Calculated formation energy, density and mean nearest-neighbour distance of crystals that contain lutetium

We calculate the formation energy, density and mean nearest-neighbour distance of 7 crystals that contain lutetium with MACE-MPA-0, using MACE 0.3.16, and collect the results in the table below. The formula alone fixes the mean atomic mass, so this column does not come from the calculations.

| crystal | structure | formation energy (eV/atom) | density (g/cm³) | mean nearest-neighbour distance (Å) | mean atomic mass (u) |
|---|---|---|---|---|---|
| LuNi2Si2 | I4/mmm | −0.840 | 7.88 | 2.44 | 70 |
| KLuSn2O6 | P4/mmm | −2.127 | 6.83 | 2.18 | 55 |
| LuRuB4 | Pbam | −0.660 | 8.95 | 1.96 | 53 |
| LuScSe3 | R-3c | −1.497 | 5.59 | 2.62 | 91 |
| LaLuO3 | P3m1 | −3.616 | 8.19 | 2.28 | 72 |
| Lu2Y2S3O3 | C2 | −2.755 | 5.54 | 2.28 | 67 |
| TmLuIn2 | Heusler | −0.417 | 9.26 | 3.22 | 143 |

As the mean nearest-neighbour distance rises, the mean atomic mass tends to rise too. Compare LuNi2Si2 and LaLuO3: the mean nearest-neighbour distance is 2.44 Å for LuNi2Si2 and 2.28 Å for LaLuO3, while the mean atomic mass is 70 u and 72 u. So LuNi2Si2 has the larger mean nearest-neighbour distance but a lower mean atomic mass. Of all entries, TmLuIn2 shows the largest mean nearest-neighbour distance (3.22 Å) and LuRuB4 the smallest (1.96 Å).